Crystals of the NiAs type: Fermi velocity, density of states near the Fermi level, Poisson's ratio and lattice parameter c

This file covers 7 crystals of the NiAs type. Their Fermi velocity, density of states near the Fermi level, Poisson's ratio and lattice parameter c are results of calculations with LDA in SIESTA 5.4.2, not measured values.

```
crystal	mean Fermi velocity (×10⁵ m/s)	DOS within 0.2 eV of the Fermi level (states/eV per atom)	Poisson's ratio	c (Å)
NbS	5.3	0.64	0.270	6.57
InTe	8.5	0.31	0.287	7.53
SnS	6.7	0.20	0.315	7.29
SnSe	6.5	0.19	0.322	7.49
WN	4.6	0.63	0.359	5.61
AuSn	11.7	0.31	0.388	5.53
PdTe	6.0	0.50	0.397	5.56
```

Across the table, the Poisson's ratio mostly falls as the lattice parameter c rises, though not in every case. SnSe and NbS run against the tendency: with a lattice parameter c of 7.49 Å against 6.57 Å, SnSe has the larger lattice parameter c, whereas its Poisson's ratio, 0.322 against 0.270, is higher.